## Calculated band gaps of crystals of three elements

I have now computed band gaps for 9 crystals of three elements with HSE06, running the unnamed code, and the results are collected in the following table. For the structures I used geometries previously relaxed with PBE. Mean atomic masses follow from the formulas alone. They are not output of the calculations.

```
crystal          mean atomic mass (u)  band gap (eV)
Pt8PI (P-4)                     171.9            0.0
AlBSb2 (P-4m2)                   70.3            0.5
VAuO2 (R-3m)                     70.0            0.0
MgMnSe2 (Fd-3m)                  59.3            2.1
InCuO2 (R-3m)                    52.6            1.5
InCuO2 (P4mm)                    52.6            0.0
ScInN2 (P4/nmm)                  46.9            1.6
MgZnO2 (P4/mmm)                  30.4            3.2
Mg2ZnO3 (Immm)                   27.0            4.5
```

I split the table: the mean band gap is 3.3 eV for the 3 crystals that contain magnesium and 0.6 eV for the remaining ones. Broadly, a crystal with a larger band gap has a lower mean atomic mass in these results. The trend does not hold for AlBSb2 and InCuO2 (P4mm). Although the band gap of AlBSb2 is larger (0.5 eV compared with 0.0 eV), its mean atomic mass of 70.3 u is higher than the 52.6 u of InCuO2 (P4mm).